# Sheets that contain molybdenum: ionisation energy, band gap, electron affinity and energy above the bulk

Here you will find 7 sheets that contain molybdenum, each with its ionisation energy, band gap, electron affinity and energy above the bulk as calculated in VASP at the PBE+D3(BJ) level.

```
crystal             form  ionisation energy (eV)  band gap (eV)  electron affinity (eV)  energy above the bulk (J/m²)
Re2WMo2S10  single layer                    4.63          0.303                   4.330                           0.5
NbReMo2S8   single layer                    5.59          1.172                   4.415                           0.5
W4MoS10     single layer                    5.70          1.853                   3.849                           0.5
TiWMoS6     single layer                    6.07          0.336                   5.734                           0.6
WMoO4           3 layers                    6.28          0.890                   5.390                           0.5
CdMoTeO6    single layer                    8.06          3.266                   4.798                           0.5
Ta2Mo2O11       2 layers                    8.65          2.678                   5.971                           0.5
```

In general, where the band gap is larger, the ionisation energy is higher too, with some exceptions. NbReMo2S8 does not fit this tendency. Its band gap is larger than that of TiWMoS6 (1.172 eV against 0.336 eV), yet its ionisation energy is lower (5.59 eV against 6.07 eV). W4MoS10 and WMoO4 are a further exception. W4MoS10 has the larger band gap (1.853 eV against 0.890 eV), yet its ionisation energy is lower (5.70 eV against 6.28 eV). The 4 crystals that contain tungsten have a mean band gap of 0.846 eV, the others one of 2.372 eV.